**Overview of crystals that contain niobium with calculated elastic constant C11 and formation energy**

We calculate the elastic constant C11 and formation energy of 8 crystals that contain niobium with SevenNet-l3i5, using SevenNet, and collect the values in the table below.

| crystal | structure | C11 (GPa) | formation energy (eV/atom) |
|---|---|---|---|
| LaNbO3 | cubic perovskite | 359 | -2.649 |
| Ba2NbRuO6 | Fm-3m | 277 | -2.342 |
| Cs3Ta2NbO9 | P-3m1 | 315 | -2.308 |
| Li2Nb2S3O3 | R3 | 24 | -1.578 |
| Ta2Nb3N5 | P-6m2 | 556 | -1.144 |
| NbAlN2 | P-6 | 323 | -0.817 |
| Zr7NbC4 | R3m | 192 | -0.658 |
| NbW3 | Fm-3m | 390 | -0.067 |

In this table, the formation energy and the elastic constant C11 show no clear relation. Averaged over the 4 crystals that contain oxygen, the formation energy is -2.219 eV/atom, compared with -0.671 eV/atom for the rest. Calculations of this kind do not show whether all of these crystals can be made, and some of them exist only on paper.